Crystals of space group P6/mmm and their computed lattice parameter c and formation energy

We computed lattice parameter c and formation energy with MS1 in VASP for 7 crystals of space group P6/mmm, and the table gives the results.

| crystal | c (Å) | formation energy (eV/atom) |
|---|---|---|
| CoSb | 4.02 | -0.05 |
| SrGa2Pt3 | 3.95 | -0.93 |
| SrGa2Ag3 | 4.26 | -0.31 |
| CoPb | 4.31 | 0.31 |
| SrGa2Ir3 | 3.91 | -0.45 |
| CoSn | 4.17 | -0.14 |
| SrGa2Au3 | 4.00 | -0.58 |

The lattice parameter c and the formation energy move in the same direction for most of these crystals, with a larger lattice parameter c generally meaning a higher formation energy. The tendency does not hold for SrGa2Ag3 and CoSb. The lattice parameter c is 4.26 Å for SrGa2Ag3 and 4.02 Å for CoSb, while the formation energy is -0.31 eV/atom and -0.05 eV/atom respectively, so the formation energy of SrGa2Ag3 is lower. Looking at the formation energy, CoPb sits at the top with 0.31 eV/atom, while SrGa2Pt3 is at the bottom with -0.93 eV/atom.